For 10 sulfur-doped crystals that contain selenium, the substitution energy and change in volume per atom were calculated with rVV10 using the unnamed plane-wave code, and the results are collected in the following table.

```
crystal    crystal structure                     defect  substitution energy (eV)  change in volume (%)
TaSe2                    R3m  S-doped, cell of 24 atoms                      -0.7                 -0.89
VWTe2Se2               P-6m2  S-doped, cell of 24 atoms                      -0.5                 -0.83
NbSe2               P6_3/mmc  S-doped, cell of 24 atoms                      -0.6                 -0.75
VSe2               CdI2 type  S-doped, cell of 27 atoms                      -0.5                 -0.73
Bi3Se4                  R-3m  S-doped, cell of 28 atoms                      -0.2                 -0.72
HfSe2              CdI2 type  S-doped, cell of 27 atoms                      -0.6                 -0.60
Sb8Se3                  R-3m  S-doped, cell of 33 atoms                      -0.1                 -0.56
Pt5Te2Se8               C2/m  S-doped, cell of 30 atoms                      -0.1                 -0.54
Bi2Se3                  R-3m  S-doped, cell of 35 atoms                      -0.2                 -0.53
Sb2Te2Se                R-3m  S-doped, cell of 65 atoms                      -0.1                 -0.27
```

On the whole, the change in volume per atom follows the substitution energy, with crystals of higher substitution energy mostly showing a larger change in volume per atom. The trend does not hold for every pair. For S-doped VWTe2Se2 the substitution energy is -0.5 eV, higher than the -0.6 eV of S-doped HfSe2, but the change in volume per atom of S-doped VWTe2Se2 is -0.83 %, which is smaller than the -0.60 % found for S-doped HfSe2. All defects considered here are neutral. Their energies are given for atoms exchanged with the pure elements.